## Table of computed change in volume per atom and distance to the site's neighbours for point defects in crystals that contain silicon

We report the change in volume per atom and distance to the site's neighbours of 15 point defects in crystals that contain silicon. Every value results from a calculation with SevenNet-l3i5 in SevenNet.

| crystal | crystal structure | defect | change in volume (%) | mean distance to neighbours (Å) |
|---|---|---|---|---|
| SnSiO4 | Cmmm | N-doped, cell of 24 atoms | 0.66 | 1.7593 |
| Zr4Co7Si6 | Im-3m | Hf-doped, cell of 34 atoms | -0.24 | 2.7540 |
| Ge2SiN4 | P2_1/m | B-doped, cell of 28 atoms | -3.51 | 1.6199 |
| TiSiN2O | Cc | 16.7% Cl | 1.96 | 2.3042 |
| TaSi4C5 | P3m1 | Ga-doped, cell of 70 atoms | 0.56 | 2.0493 |
| NbSiC2 | P3m1 | Sb-doped, cell of 36 atoms | 2.03 | 2.1404 |
| NiSi | Pnma | 25% Au | 10.35 | 2.6838 |
| TiSi2 | Fddd | Mn-doped, cell of 36 atoms | -1.35 | 2.6108 |
| HfTiSi4 | C2/m | Y-doped, cell of 36 atoms | 1.39 | 2.8419 |
| Si9Ge | Cm | Ga-doped, cell of 30 atoms | 0.91 | 2.4301 |
| SiGe3 | C2/m | In-doped, +1% biaxial strain in the (11-20) plane, cell of 32 atoms | 1.29 | 2.6155 |
| TiSiO4 | Cmmm | Ta-doped, cell of 24 atoms | 1.86 | 1.9836 |
| SiBi12O20 | I23 | H-doped, cell of 33 atoms | 0.55 | 2.3445 |
| YSi2 | I4_1/amd | Ga-doped, cell of 54 atoms | 0.14 | 2.4139 |
| Si5GeSnC5 | P3m1 | Al-doped, cell of 48 atoms | 0.72 | 2.0370 |

We find no clear trend linking the change in volume per atom to the distance to the site's neighbours across these crystals.